The table below lists the volume per atom and density of 20 crystals of two elements, as calculated with r2SCAN+D3(BJ) in GPAW.

| crystal | structure | volume per atom (Å³) | density (g/cm³) |
|---|---|---|---|
| CdTe | P3_121 | 30.6 | 6.510 |
| SnTe2 | CdI2 type | 30.5 | 6.788 |
| AsS | zinc blende | 25.4 | 3.498 |
| BaF2 | fluorite | 19.7 | 4.931 |
| AsS | rock salt | 18.4 | 4.816 |
| SrIn | CsCl type | 32.6 | 5.161 |
| AlAs | rock salt | 18.0 | 4.712 |
| MgTe | wurtzite | 33.2 | 3.799 |
| AuF | I4/mmm | 15.7 | 11.390 |
| Ba2P | R-3m | 50.3 | 3.364 |
| MoSe2 | P2_1/m | 20.8 | 6.744 |
| SbI3 | R-3 | 41.7 | 5.003 |
| SiTe2 | Ibam | 34.3 | 4.565 |
| GaS | P-6m2 | 21.6 | 3.914 |
| CaS | rock salt | 22.8 | 2.627 |
| CaO | rock salt | 13.7 | 3.398 |
| LiF | wurtzite | 9.8 | 2.195 |
| AlP | WC type | 16.4 | 2.938 |
| PtSe2 | CdI2 type | 20.8 | 9.408 |
| TiSe2 | P6_3mc | 22.1 | 5.155 |

The extremes of the volume per atom in this set are Ba2P, at 50.3 Å³, and LiF, at 9.8 Å³, the former being the largest and the latter the smallest. Knowing the density of a crystal in the table gives little indication of its volume per atom.

The density of a crystal equals its mean atomic mass over its volume per atom, and when these are given in u and Å³, multiplying by 1.6605 converts the result to g/cm³. Averaged over the 3 crystals that contain fluorine, the volume per atom is 15.1 Å³. For the remaining crystals the average is 26.7 Å³.